# A look at mean nearest-neighbour distance, product of resistivity and mean free path and density of states at the Fermi level in crystals with the bcc structure

Calculations with PBEsol in Quantum ESPRESSO 7.5 give the mean nearest-neighbour distance, product of resistivity and mean free path and density of states at the Fermi level of 6 crystals with the bcc structure, collected in the table below.

| crystal | mean nearest-neighbour distance (Å) | resistivity × mean free path (×10⁻¹⁶ Ω m²) | DOS at the Fermi level (states/eV per atom) |
|---|---|---|---|
| W | 2.73 | 7.9 | 0.450 |
| Mo | 2.71 | 5.9 | 0.580 |
| Fe | 2.42 | 5.3 | 0.955 |
| Ti | 2.78 | 4.6 | 2.069 |
| Ta | 2.84 | 4.1 | 1.273 |
| Nb | 2.83 | 3.8 | 1.464 |

By and large, the higher the density of states at the Fermi level, the smaller the product of resistivity and mean free path. Ti and Ta go against this tendency. Ti has the higher density of states at the Fermi level (2.069 states/eV per atom against 1.273 states/eV per atom), yet its product of resistivity and mean free path is larger than that of Ta: 4.6 ×10⁻¹⁶ Ω m² compared with 4.1 ×10⁻¹⁶ Ω m².